### Calculated volume per atom and density of crystals of four elements

For 12 crystals of four elements, the volume per atom and density were calculated with WC, using SIESTA 5.4.2, and are collected in the following table. The mean atomic mass is not a result of the calculations but follows directly from the formula. Calculations of this kind do not show whether all of these crystals can be made, and some of them exist only on paper.

```
crystal            volume per atom (Å³)  density (g/cm³)  mean atomic mass (u)
AlGaSbAs (Pm)                      26.3            4.631                 73.35
Ga5InSb3P3 (Cm)                    25.4            5.019                 76.80
AlIn3Sb3P (Amm2)                   31.2            5.112                 95.96
SnSeSN2 (I-4m2)                    16.1            5.303                 51.55
GaCd2CuSe4 (Cm)                    25.5            5.496                 84.25
MgZn4CdO6 (R3)                     12.4            5.511                 41.19
Mg2In4SbAs (Cc)                    25.0            5.841                 88.07
Zn3Hg2SeS4 (R3m)                   22.7            5.878                 80.45
HfTiGe2O8 (I-4m2)                  11.1            6.229                 41.63
LaScTa2O8 (C222)                   14.8            6.288                 56.15
GaIn2SbN2 (P3m1)                   18.9            6.571                 74.86
Mg3Hg3Se2S4 (Cm)                   20.2            6.593                 80.07
```

A tendency can be seen for the volume per atom to be larger where the mean atomic mass is higher. Against this tendency, Zn3Hg2SeS4 has a higher mean atomic mass than AlGaSbAs (80.45 u against 73.35 u) and still a smaller volume per atom (22.7 Å³ against 26.3 Å³). Of all crystals listed, AlIn3Sb3P has the largest volume per atom, at 31.2 Å³, and HfTiGe2O8 the smallest, at 11.1 Å³.